Here we have 7 crystals of space group I4/mmm that contain nitrogen, and the table gives their lattice parameter a and band gap as we calculate them with AM05 in SIESTA.

| crystal | a (Å) | band gap (eV) |
|---|---|---|
| YSc2N3 | 3.28 | 0.000 |
| YIn4N5 | 3.36 | 0.000 |
| Hf3C2N | 3.23 | 0.000 |
| YSc4N5 | 3.23 | 0.000 |
| Li2SiN2 | 3.75 | 0.855 |
| Li2GeN2 | 3.81 | 1.243 |
| Li2CN2 | 3.79 | 3.937 |

When the lattice parameter a goes up, the band gap mostly goes up with it. Li2GeN2 breaks this: its lattice parameter a is 3.81 Å against 3.79 Å for Li2CN2, so it has the larger lattice parameter a, yet its band gap of 1.243 eV is smaller than the 3.937 eV of Li2CN2. We change a single element down the group, and the lattice parameter a follows no single direction: Li2CN2 3.79 Å, Li2SiN2 3.75 Å, Li2GeN2 3.81 Å. If we split the table, the 3 crystals that contain lithium average 3.78 Å in lattice parameter a, while the rest average 3.27 Å.